The values below are calculated with SCAN in GPAW and cover the effective electron mass, effective hole mass and minimum direct gap of 11 crystals that contain antimony.

| crystal | structure | electron mass (mₑ) | hole mass (mₑ) | minimum direct gap (eV) |
|---|---|---|---|---|
| Cs2AgSbCl6 | Fm-3m | 0.36 | 0.39 | 2.6 |
| NaSbN2 | R-3m | 0.21 | 1.77 | 2.5 |
| Rb3Sb | Fm-3m | 0.15 | 0.95 | 1.2 |
| Al2Ga2SbAs3 | P-4m2 | 0.09 | 0.16 | 1.1 |
| Na3Sb | Fm-3m | 0.10 | 0.26 | 1.0 |
| Al2SbAs | P-4m2 | 0.18 | 0.21 | 1.0 |
| Al2SbP | P-4m2 | 0.27 | 0.25 | 1.0 |
| Al2SbAs | P3m1 | 0.13 | 0.25 | 0.7 |
| Al3InSb2As2 | Pmm2 | 0.11 | 0.16 | 0.7 |
| KZnSb | P-6m2 | 0.05 | 0.11 | 0.7 |
| Al2GaInSb4 | Cm | 0.05 | 0.10 | 0.5 |

The effective hole mass and the effective electron mass follow a common tendency, with a larger effective hole mass generally going with a larger effective electron mass. Rb3Sb departs from this trend: its effective hole mass is larger than that of Al2SbP (0.95 mₑ against 0.25 mₑ), yet its effective electron mass is smaller (0.15 mₑ against 0.27 mₑ).